The table below summarises the band gap and maximum atomic spin moment of 8 films that contain oxygen. All values were obtained from HSEsol calculations performed in the unnamed plane-wave code. The calculations employ structures relaxed in advance with PBEsol.

| crystal | crystal structure | film | band gap (eV) | max. spin moment of an atom (μB) |
|---|---|---|---|---|
| Ti2Nb2SO7(100) | – | 13 Å, S at the surface | 0.00 | 0.2 |
| La2Co2Se2O3(100) | I4/mmm | 4.0 Å | 0.00 | 2.3 |
| Ti9Se4O14(110) | – | 12 Å, Se at the surface | 0.00 | 0.5 |
| VO2(100) | rutile | 11.3 Å | 0.00 | 1.1 |
| Sr2Fe2Se2OF2(100) | I4/mmm | 4.0 Å | 1.77 | 3.5 |
| MoO2(111) | – | 8 Å, O at the surface | 2.23 | 1.4 |
| NiWO4(001) | P2/c | 4.9 Å | 3.62 | 1.6 |
| GdNbO4(001) | I4_1/a | 5.5 Å | 5.71 | 6.9 |

A larger band gap is, for the most part, accompanied by a larger maximum atomic spin moment. MoO2(111) and La2Co2Se2O3(100) run counter to this tendency. The band gap of MoO2(111) (2.23 eV) exceeds that of La2Co2Se2O3(100) (0.00 eV), whereas the maximum atomic spin moment of MoO2(111) (1.4 μB) is smaller than that of La2Co2Se2O3(100) (2.3 μB). Likewise, NiWO4(001) exceeds Sr2Fe2Se2OF2(100) in band gap, with a larger value of 3.62 eV against 1.77 eV, whilst its maximum atomic spin moment of 1.6 μB is smaller than the 3.5 μB obtained for Sr2Fe2Se2OF2(100).